## Volume per atom and transverse speed of sound of crystals that contain zinc from calculation

Calculations with PBEsol in VASP supplied the volume per atom and transverse speed of sound shown here for 10 crystals that contain zinc.

```
crystal              volume per atom (Å³)  transverse speed of sound (km/s)
ZnAl4CdO8 (F-43m)                   10.05                             4.095
MgHf2ZnO6 (R3)                      11.38                             2.824
Li4Zn4Sb3P (P-43m)                  19.40                             2.614
MgZn2S3 (P3m1)                      20.28                             2.791
MgZnS2 (P3m1)                       20.87                             2.756
Mg2Zn2SeS3 (P3m1)                   21.67                             2.581
Zn3CdSe4 (Cm)                       23.84                             2.070
Mg2ZnCdSe2S2 (Cmm2)                 23.86                             2.199
ZnCdSn2As4 (I-4)                    26.52                             2.220
CsZnBi (P4/nmm)                     34.55                             1.207
```

Crystals with a higher transverse speed of sound mostly have a smaller volume per atom, though there are exceptions. ZnCdSn2As4 and Zn3CdSe4 run against this tendency: ZnCdSn2As4 has the higher transverse speed of sound of the two (2.220 km/s against 2.070 km/s), yet its volume per atom is larger (26.52 Å³ against 23.84 Å³). Among all entries, CsZnBi shows the largest volume per atom (34.55 Å³) and ZnAl4CdO8 the smallest (10.05 Å³).